## Crystals of space group Amm2: calculated volume per atom and density

Calculations with PET-MAD-S 1.6+D3(BJ), carried out in UPET, provide the volume per atom and density of the 9 crystals of space group Amm2 listed below. The mean atomic mass is not a calculated result. It follows directly from the chemical formula.

```
crystal,volume per atom (Å³),mean atomic mass (u),density (g/cm³)
Al4SbAs3,24.1,57,3.907
Hf3SnO8,11.1,65,9.727
MgCd3O4,15.5,53,5.690
PbTiO3,12.4,61,8.131
AlIn3Sb3P,30.6,96,5.204
Zn4Te2SeS,24.3,78,5.371
In4SbAs3,29.5,101,5.667
Ga4SbAs3,23.9,78,5.428
Ba3ZrTi2O9,13.6,50,6.044
```

At 9.727 g/cm³, the density of Hf3SnO8 is the highest in this set. That of Al4SbAs3, at 3.907 g/cm³, is the lowest. The data indicate that volume per atom and density tend to move in opposite directions. A larger volume per atom is mostly accompanied by a lower density. One exception is In4SbAs3, compared with Al4SbAs3. Although the volume per atom of In4SbAs3 is larger (29.5 Å³ against 24.1 Å³), its density (5.667 g/cm³) is higher than that of Al4SbAs3 (3.907 g/cm³). Density is mean atomic mass over volume per atom, so In4SbAs3 can be denser than Al4SbAs3 while occupying more volume per atom. Its mean atomic mass of 101 u, against 57 u for Al4SbAs3, explains the difference. Where only one element changes, moving down a group of the periodic table, the density rises at each step: Al4SbAs3 3.907 g/cm³, Ga4SbAs3 5.428 g/cm³, In4SbAs3 5.667 g/cm³. For the 4 crystals in the table that contain oxygen, the mean density amounts to 7.398 g/cm³. The remaining crystals average 5.115 g/cm³. These results do not indicate whether each crystal can actually be made, and some of the crystals exist only on paper.